## Table of lattice parameter c, density and volume per atom for crystals of space group R-3 that contain sulfur

Here you find 7 crystals of space group R-3 that contain sulfur. For each of them, the lattice parameter c, density and volume per atom were calculated with PET-OMat-S+D3(BJ) in UPET 0.3.1, and the table shows the results.

\begin{tabular}{lrrr}
\hline
crystal & c (Å) & density (g/cm³) & volume per atom (Å³) \\
\hline
YScB2S6 & 19.19 & 2.88 & 20.08 \\
LaScB2S6 & 20.04 & 3.07 & 21.50 \\
LuScB2S6 & 18.91 & 3.68 & 19.57 \\
ZnSnS3 & 17.85 & 4.44 & 20.96 \\
CdSnS3 & 17.65 & 4.93 & 22.07 \\
ZrHf2S6 & 17.16 & 5.47 & 21.60 \\
HgSnS3 & 18.12 & 6.09 & 22.64 \\
\hline
\end{tabular}

The lattice parameter c and the density tend to move in opposite directions in this table, although not every pair of crystals follows the pattern. Not every pair fits. Take HgSnS3 (lattice parameter c 18.12 Å, density 6.09 g/cm³) and CdSnS3 (lattice parameter c 17.65 Å, density 4.93 g/cm³): HgSnS3 has the larger lattice parameter c, yet its density is higher. The 3 crystals that contain boron have a mean lattice parameter c of 19.38 Å, the others one of 17.70 Å.